The calculations cover 8 aluminium vacancies in crystals that contain copper. They were run with PBEsol in the unnamed plane-wave code. The table collects the resulting outward shift of the neighbours, maximum shift of a host atom and density of states near the Fermi level.

| crystal | crystal structure | defect | mean outward shift of neighbours (Å) | max. shift of a host atom (Å) | DOS within 0.4 eV of the Fermi level (states/eV per atom) |
|---|---|---|---|---|---|
| Al4Cu9 | P-43m | Al vacancy (11-fold site), cell of 51 atoms | −0.10 | 0.3 | 0.2 |
| Al2CuAg | Pmmm | Al vacancy, cell of 31 atoms | −0.07 | 0.2 | 0.3 |
| MgAl2Cu | Cmcm | Al vacancy, cell of 31 atoms | −0.03 | 0.2 | 0.3 |
| AlCu6Sn | Pmm2 | Al vacancy, cell of 31 atoms | −0.01 | 0.0 | 0.3 |
| Al4CuPt | R-3m | Al vacancy (4-fold site), cell of 23 atoms | 0.03 | 0.0 | 0.3 |
| Al7Cu | P2/m | Al vacancy (site 1 of 5), cell of 31 atoms | −0.05 | 0.4 | 0.4 |
| AlCoCu2 | R-3m | Al vacancy, cell of 35 atoms | −0.03 | 0.1 | 0.7 |
| TaAlCu | Amm2 | Al vacancy (next to 2 Al, 4 Cu and 6 Ta), cell of 35 atoms | −0.05 | 0.2 | 0.7 |

The Al vacancy in Al4CuPt has the largest outward shift of the neighbours here, 0.03 Å. The Al vacancy in Al4Cu9 has the smallest, −0.10 Å. Look at the outward shift of the neighbours and the maximum shift of a host atom side by side. Where the outward shift of the neighbours is larger, the maximum shift of a host atom is mostly smaller. The Al vacancy in Al7Cu and the Al vacancy in Al2CuAg do not fit the tendency. The Al vacancy in Al7Cu has a larger outward shift of the neighbours (−0.05 Å, against −0.07 Å for the Al vacancy in Al2CuAg). Its maximum shift of a host atom is larger all the same (0.4 Å, against 0.2 Å).